# A survey of electron affinity, band gap and ionisation energy in films that contain oxygen

The table summarizes HSEsol results from the unnamed code for the electron affinity, band gap and ionisation energy of 7 films that contain oxygen. We used crystal structures relaxed earlier with HSE06.

```
crystal,crystal structure,film,electron affinity (eV),band gap (eV),ionisation energy (eV)
ZrGe2O6(10-10),P-31m,12.7 Å,3.7,4.559,8.296
ScHfTaO6(100),P4_2nm,9.6 Å,3.6,5.262,8.890
Sr2ScBiO6(11-20),R-3,5.8 Å,3.4,2.976,6.391
CuWO4(010),P2/c,5.5 Å,5.7,2.622,8.312
ZnGeO3(001),Pnma,10.0 Å,5.0,3.095,8.132
SnPb3O6(11-20),R-3,5.9 Å,3.4,2.535,5.930
YTaO4(110),C2/c,14.2 Å,1.0,5.350,6.307
```

Of all entries, ScHfTaO6(100) shows the highest ionisation energy, 8.890 eV, and SnPb3O6(11-20) the lowest, 5.930 eV. Looking down the table, the crystals with a higher ionisation energy mostly show a larger electron affinity as well. Still, there are departures from the trend, such as ScHfTaO6(100) and ZnGeO3(001). Here ScHfTaO6(100) has the higher ionisation energy, at 8.890 eV against 8.132 eV, while its electron affinity is smaller, at 3.6 eV against 5.0 eV. Compare Sr2ScBiO6(11-20) (ionisation energy 6.391 eV, electron affinity 3.4 eV) with YTaO4(110) (ionisation energy 6.307 eV, electron affinity 1.0 eV): nearly equal in ionisation energy, yet clearly apart in electron affinity.